Computed density of states near the Fermi level and formation energy of some crystals of space group Cmmm

Calculations with LDA in VASP give the density of states near the Fermi level and formation energy of the 15 crystals of space group Cmmm collected in the table. Note the difference in kind: the mean atomic mass comes from the formula, not from the calculations.

| crystal | DOS within 0.2 eV of the Fermi level (states/eV per atom) | mean atomic mass (u) | formation energy (eV/atom) |
|---|---|---|---|
| GaMoO4 | 0.236 | 38 | −2.28 |
| TiIrO4 | 0.353 | 51 | −2.26 |
| Hf4CN3 | 0.247 | 96 | −1.96 |
| Ti4CN3 | 0.351 | 31 | −1.88 |
| Sb4TeSO4 | 0.094 | 71 | −1.09 |
| La3Sn7 | 0.514 | 125 | −0.71 |
| Al4Ni3Cu | 0.304 | 43 | −0.60 |
| NbSbS4 | 0.314 | 57 | −0.57 |
| NbSbSe4 | 0.382 | 88 | −0.29 |
| TaAl2 | 0.443 | 78 | −0.23 |
| In3Ni2Cu | 0.414 | 88 | −0.19 |
| Ag3Pt | 0.315 | 130 | −0.01 |
| Al2W | 0.576 | 79 | 0.02 |
| Ag2AuSn3 | 0.379 | 128 | 0.04 |
| NbRe5 | 0.934 | 171 | 0.14 |

Of all the crystals listed, NbRe5 has the highest density of states near the Fermi level (0.934 states/eV per atom) and Sb4TeSO4 the lowest (0.094 states/eV per atom). By and large, formation energy and density of states near the Fermi level rise together in this table, with a higher formation energy usually meaning a higher density of states near the Fermi level.

Compare Ag3Pt with La3Sn7. The formation energy of Ag3Pt is −0.01 eV/atom, that of La3Sn7 −0.71 eV/atom, and yet the density of states near the Fermi level of Ag3Pt (0.315 states/eV per atom) is lower than that of La3Sn7 (0.514 states/eV per atom). Al4Ni3Cu and TiIrO4 also run against the tendency. Although the formation energy of Al4Ni3Cu is higher (−0.60 eV/atom, compared with −2.26 eV/atom for TiIrO4), its density of states near the Fermi level is lower, at 0.304 states/eV per atom as opposed to 0.353 states/eV per atom. The 3 crystals that contain oxygen have a mean density of states near the Fermi level of 0.228 states/eV per atom, the others one of 0.431 states/eV per atom.